Calculated electron–phonon coupling constant and Young's modulus are tabulated for 8 crystals of two elements. Calculations were done with PBEsol in the unnamed plane-wave code.

| crystal | electron–phonon coupling λ | Young's modulus (GPa) |
|---|---|---|
| Ag3Pt (Cu3Au type) | 0.133 | 111.80 |
| Cu3Au (Cu3Au type) | 0.149 | 151.73 |
| Nb3Cu2 (I4/mmm) | 0.478 | 168.23 |
| CoSn (P6/mmm) | 0.169 | 204.16 |
| AlNi (CsCl type) | 0.264 | 204.31 |
| TiMo3 (P2/m) | 0.443 | 238.72 |
| TiMo2 (I4/mmm) | 0.317 | 245.98 |
| NiW3 (Cu3Au type) | 0.598 | 248.71 |

At 0.598, the electron–phonon coupling constant of NiW3 is the largest in the table. The smallest is that of Ag3Pt, at 0.133. Where the electron–phonon coupling constant is larger, the Young's modulus is usually higher as well. The trend is not followed by Nb3Cu2 and AlNi. The electron–phonon coupling constant of Nb3Cu2 is larger (0.478, against 0.264 for AlNi), while the Young's modulus of Nb3Cu2, at 168.23 GPa, is lower than the 204.31 GPa of AlNi.